Below are calculated values of the mean nearest-neighbour distance and minimum direct gap for 15 crystals of three elements, obtained with LDA in VASP. The mean atomic mass listed in the table is taken from the formula rather than from the calculations.

```
crystal                   mean nearest-neighbour distance (Å)  mean atomic mass (u)  minimum direct gap (eV)
KTaO3 (cubic perovskite)                                 2.15                  53.6                      2.7
Mg5HgTe6 (P3m1)                                          2.77                  90.6                      0.8
Mg3H4Se5 (P-3m1)                                         1.89                  39.3                      2.4
SrZrO3 (R-3c)                                            2.15                  45.4                      3.7
MgZn4Te5 (I-4m2)                                         2.62                  92.4                      1.4
Al4GaAs5 (Imm2)                                          2.44                  55.2                      1.4
Ti3GeO8 (P312)                                           1.78                  28.7                      3.5
GeSnO3 (Amm2)                                            1.95                  47.9                      2.8
Al5InAs6 (C222)                                          2.46                  58.3                      1.4
Ga2InN3 (P-3m1)                                          2.15                  49.4                      0.5
Ga2Ge2O5 (P-3m1)                                         2.10                  40.5                      1.0
AlGa3P4 (P-43m)                                          2.34                  45.0                      1.5
Al3B5N8 (Pmm2)                                           1.50                  15.4                      2.9
Sc2InN3 (Immm)                                           2.21                  41.1                      1.5
LiInSe2 (I4/mcm)                                         2.73                  69.9                      1.2
```

Of all the crystals listed, Mg5HgTe6 has the largest mean nearest-neighbour distance (2.77 Å) and Al3B5N8 the smallest (1.50 Å). As a rule, though not in every case, the crystals with a higher mean atomic mass are also those with a larger mean nearest-neighbour distance.

KTaO3 and AlGa3P4 run against this tendency. Although the mean atomic mass of KTaO3 is higher, 53.6 u as against 45.0 u, its mean nearest-neighbour distance (2.15 Å) is smaller than that of AlGa3P4 (2.34 Å). The same holds for GeSnO3 relative to Sc2InN3, where the mean atomic mass is higher for GeSnO3 (47.9 u versus 41.1 u) while the mean nearest-neighbour distance is smaller for GeSnO3, at 1.95 Å against 2.21 Å.